Calculated density, volume per atom and band gap across crystals of three elements

Using r2SCAN+rVV10 in the unnamed plane-wave code, we calculated the density, volume per atom and band gap of 7 crystals of three elements, and the results are listed below. The mean atomic mass is not a calculated result. It follows directly from the formula.

| crystal | structure | density (g/cm³) | volume per atom (Å³) | band gap (eV) | mean atomic mass (u) |
|---|---|---|---|---|---|
| CoNi3Si4 | R3 | 6.7 | 10.8 | 0.0 | 43.42 |
| Al4Ni3Ag | Im-3m | 6.4 | 12.7 | 0.0 | 48.98 |
| TiSiGe | F222 | 5.6 | 14.8 | 0.0 | 49.53 |
| HfGeO4 | P-6m2 | 3.5 | 25.1 | 5.0 | 52.52 |
| TiNiGe | P-62m | 7.3 | 13.6 | 0.0 | 59.73 |
| Sn4SeS7 | P3m1 | 4.6 | 23.5 | 1.6 | 64.85 |
| Hf2InN | P6_3/mmc | 12.2 | 16.6 | 0.0 | 121.45 |

For volume per atom, the extremes are HfGeO4 (25.1 Å³), with the largest value, and CoNi3Si4 (10.8 Å³), with the smallest value. In most cases, the crystals with a larger volume per atom also show a larger band gap. The 3 crystals that contain nickel have a mean volume per atom of 12.4 Å³. The rest average 20.0 Å³.